For 8 crystals that contain selenium, the effective hole mass and band gap given below were obtained from revTPSS calculations carried out in VASP 6.6.1. The crystal structures used here had previously been relaxed with PBEsol.

| crystal | structure | hole mass (mₑ) | band gap (eV) |
|---|---|---|---|
| Na6AsPSe4S4 | P1 | 0.86 | 1.21 |
| Na3AsSe2S2 | P2_1 | 0.85 | 0.99 |
| Na3PSe4 | P-42_1c | 0.75 | 1.20 |
| Pb5Te2Se2S | R3m | 0.13 | 0.43 |
| Zn2Cd3Se2S3 | R3m | 0.29 | 1.32 |
| MgZn2SeS2 | P3m1 | 0.37 | 2.01 |
| Mg3HgTe3Se | R3m | 0.24 | 1.02 |
| Zn2SeS | Cm | 0.37 | 1.88 |

No crystal in the table exceeds the effective hole mass of Na6AsPSe4S4 (0.86 mₑ), and none falls below that of Pb5Te2Se2S (0.13 mₑ). Within this set, the effective hole mass gives no useful indication of the band gap. The 3 crystals that contain sodium have a mean effective hole mass of 0.82 mₑ, compared with 0.28 mₑ for the others.